This table contains the maximum shift of a host atom and defect formation energy of 17 point defects in crystals that contain indium. All values were obtained from calculations with PET-OMat-S in UPET.

```
crystal      crystal structure                                             defect  max. shift of a host atom (Å)  defect formation energy (eV)
Al2GaIn3N6                  Cm  Al-on-In antisite (site 1 of 2), cell of 36 atoms                          0.237                        -3.184
InAlSb2                   P3m1                Al-on-In antisite, cell of 36 atoms                          0.128                        -0.114
GaIn2SbAs2                P3m1  Ga-on-In antisite (site 1 of 4), cell of 48 atoms                          0.144                        -0.040
Na3In                   I4/mmm                       In vacancy, cell of 31 atoms                          0.147                         0.127
ScIn3N4                  Pm-3m                   H interstitial, cell of 33 atoms                          0.301                         0.838
GaIn2Cu3Se6              P-4m2  In-on-Cu antisite (site 2 of 2), cell of 24 atoms                          0.305                         1.132
In2Ir             antifluorite                  In interstitial, cell of 25 atoms                          2.740                         1.368
Al2In5As7                  R3m         As vacancy (site 1 of 7), cell of 41 atoms                          0.314                         1.993
In2Co3S2                  R-3m                In-on-Co antisite, cell of 28 atoms                          0.438                         2.126
AlIn2Sb3                  P3m1         In vacancy (site 1 of 2), cell of 23 atoms                          0.411                         2.171
In5SbP4                    R3m          P vacancy (site 1 of 4), cell of 29 atoms                          0.226                         2.189
MgAlInO4                   R3m                Mg-on-Al antisite, cell of 28 atoms                          0.133                         2.718
YIn5Co                  P4/mmm                 In-on-Y antisite, cell of 28 atoms                          0.117                         2.725
Sc4InN5                   R-3m                   N interstitial, cell of 31 atoms                          0.599                         3.199
In5BN6                      Cm                  In interstitial, cell of 37 atoms                          2.238                         3.544
AlIn3P3N                  Amm2         In vacancy (next to 1 N), cell of 31 atoms                          0.790                         4.073
YScInN3                   P3m1                In-on-Sc antisite, cell of 24 atoms                          0.068                         4.423
```

The highest defect formation energy in the table belongs to the In-on-Sc antisite in YScInN3, at 4.423 eV, while the lowest is that of the Al-on-In antisite in Al2GaIn3N6, at -3.184 eV. No clear connection between the maximum shift of a host atom and the defect formation energy can be discerned in these data. A mean defect formation energy of -0.697 eV is found for the 3 crystals that contain gallium, compared with 2.241 eV for the rest of the table.

The defects considered are neutral. Their energies are given for atoms exchanged with the pure elements.